This entry collects the formation energy and density of 17 crystals that contain cobalt. The values are results of r2SCAN calculations performed with VASP. It should be understood that the mean atomic mass follows from the formula and is not a calculated result.

| crystal | structure | formation energy (eV/atom) | mean atomic mass (u) | density (g/cm³) |
|---|---|---|---|---|
| CoAg2Sn | Heusler | 0.440 | 98.3 | 9.6 |
| CoNi12PdPt2 | Fmm2 | -0.009 | 78.7 | 11.3 |
| Ti2TaCo3 | Cm | -0.051 | 75.6 | 9.4 |
| HfCo6Ge6 | P6/mmm | -0.196 | 74.5 | 9.6 |
| LuCoCuP2 | I-4m2 | -0.783 | 71.9 | 8.7 |
| Co4Se7S | R3 | -0.270 | 68.4 | 7.1 |
| CoNiGe2 | Pmc2_1 | -0.207 | 65.7 | 8.4 |
| Al4Co2AgRu | I4/mmm | -0.453 | 54.3 | 7.0 |
| V3Co | Pm-3n | -0.166 | 52.9 | 7.1 |
| Al3CoNiRu | P-3m1 | -0.675 | 49.9 | 6.9 |
| Co2NiPtSi8 | C2/m | -0.429 | 49.7 | 6.2 |
| Co2NiIrSi8 | C2/m | -0.445 | 49.5 | 6.2 |
| AlCo3C | Pm-3m | -0.120 | 43.2 | 7.1 |
| Co2Ni3Si10 | Immm | -0.424 | 38.3 | 5.0 |
| Al8Co3Ni | Pm-3m | -0.279 | 37.6 | 4.2 |
| Mg2Co3O5 | Imm2 | -1.784 | 30.5 | 4.4 |
| Al8Co | I4/mmm | -0.065 | 30.5 | 3.4 |

At the upper end of the range in density stands CoNi12PdPt2, with 11.3 g/cm³. At the lower end stands Al8Co, with 3.4 g/cm³. A tendency is apparent: the mean atomic mass is mostly higher in those crystals where the density is higher. An exception is found in AlCo3C and Al3CoNiRu. The density of AlCo3C is higher (7.1 g/cm³ against 6.9 g/cm³), but its mean atomic mass, at 43.2 u, is lower than that of Al3CoNiRu, at 49.9 u. Although its atoms are heavier, Al3CoNiRu is the less dense of the two, because they take up more room: 12.1 Å³ per atom against 10.0 Å³ for AlCo3C. Averaged over the 5 crystals that contain aluminium, the density amounts to 5.7 g/cm³. For the others, the average is 7.8 g/cm³.